Calculated density and volume per atom of crystals of three elements

The density and volume per atom of 10 crystals of three elements were computed with VASP, using OFR2, and are shown in the following table. The mean atomic mass is given by the formula of each crystal and was not computed.

| crystal | structure | density (g/cm³) | mean atomic mass (u) | volume per atom (Å³) |
|---|---|---|---|---|
| Cd2TeSe | P-4m2 | 5.8 | 107.85 | 31.1 |
| Cd4TeSe3 | P-43m | 5.7 | 101.77 | 29.6 |
| InAgSe2 | I-42d | 5.8 | 95.16 | 27.4 |
| PdTeSe | P3m1 | 8.0 | 104.33 | 21.7 |
| Al3InP4 | Amm2 | 3.1 | 39.96 | 21.5 |
| AlAgS2 | P3m1 | 4.6 | 49.74 | 18.0 |
| ZnCd5O6 | R32 | 6.8 | 60.29 | 14.7 |
| NiPtSi2 | Pmn2_1 | 9.5 | 77.49 | 13.5 |
| GaInN2 | Pmc2_1 | 6.6 | 53.14 | 13.3 |
| Zn5CdO6 | R32 | 6.2 | 44.61 | 12.0 |

The largest volume per atom in the table belongs to Cd2TeSe, at 31.1 Å³. The smallest belongs to Zn5CdO6, at 12.0 Å³. On the whole, a larger volume per atom goes together with a higher mean atomic mass in this table. The tendency does not hold for Al3InP4 and NiPtSi2. With 21.5 Å³ against 13.5 Å³, Al3InP4 has the larger volume per atom, but with 39.96 u against 77.49 u, its mean atomic mass is lower. PdTeSe and Al3InP4 have nearly the same volume per atom (21.7 Å³ and 21.5 Å³) but clearly different mean atomic mass (104.33 u and 39.96 u).